**Data on films that contain oxygen: minimum direct gap and surface energy**

The table below lists the minimum direct gap and surface energy of 9 films that contain oxygen, all calculated with r2SCAN in the unnamed plane-wave code.

| crystal | crystal structure | film | minimum direct gap (eV) | surface energy (J/m²) |
|---|---|---|---|---|
| Li2O(311) | antifluorite | 9.7 Å | 3.21 | 1.677 |
| SiO2(110) | rutile | 9.0 Å | 4.45 | 1.514 |
| ZrTiO4(001) | P2/c | 12.7 Å | 2.70 | 1.167 |
| SnSiO4(100) | P-42_1m | 6.8 Å | 2.85 | 1.125 |
| SiGeO4(100) | Cmmm | 6.1 Å | 4.13 | 1.076 |
| CaSnO3(10-11) | R-3 | 4.5 Å | 3.12 | 1.060 |
| NbAlO4(010) | Pbcn | 5.6 Å | 4.43 | 0.852 |
| CdO(001) | rock salt | 18.8 Å | 1.57 | 0.769 |
| NbGaO4(010) | Cmmm | 6.7 Å | 3.38 | 0.314 |

No evident connection between the surface energy and the minimum direct gap emerges from these data. The minimum direct gap is largest for SiO2(110), at 4.45 eV, and smallest for CdO(001), at 1.57 eV.